Crystals that contain oxygen: band gaps

For 12 crystals that contain oxygen, band gaps were calculated with optB86b-vdW using VASP 6.6.1. The results are given below. Structures used here come from an earlier relaxation with PBE. The mean atomic mass follows directly from the composition and is not a calculation result.

| crystal | structure | band gap (eV) | mean atomic mass (u) |
|---|---|---|---|
| SiO2 | P4_12_12 | 5.4 | 20.03 |
| TiSiO4 | P2_1 | 3.6 | 23.32 |
| NaNbO3 | R-3 | 4.1 | 32.78 |
| Li2WGeO6 | R-3 | 2.6 | 36.63 |
| SrTiO3 | cubic perovskite | 1.8 | 36.70 |
| Sr2ZrTiO6 | Pmna | 2.0 | 41.03 |
| BaSrMn2O6 | Fm-3m | 0.0 | 43.08 |
| SrNbO3 | cubic perovskite | 0.0 | 45.70 |
| HfVO4 | I4_1md | 0.0 | 48.90 |
| NaCa2Ta3O10 | P4/mmm | 2.2 | 50.37 |
| PtRhO4 | Cmmm | 0.0 | 60.33 |
| Tl2CO | P3m1 | 0.0 | 109.19 |

The data show a tendency for band gap to decrease as mean atomic mass increases: entries with a higher mean atomic mass mostly have a smaller band gap. Compared with BaSrMn2O6, NaCa2Ta3O10 has a higher mean atomic mass (50.37 u against 43.08 u) but a larger band gap (2.2 eV against 0.0 eV), contrary to the tendency.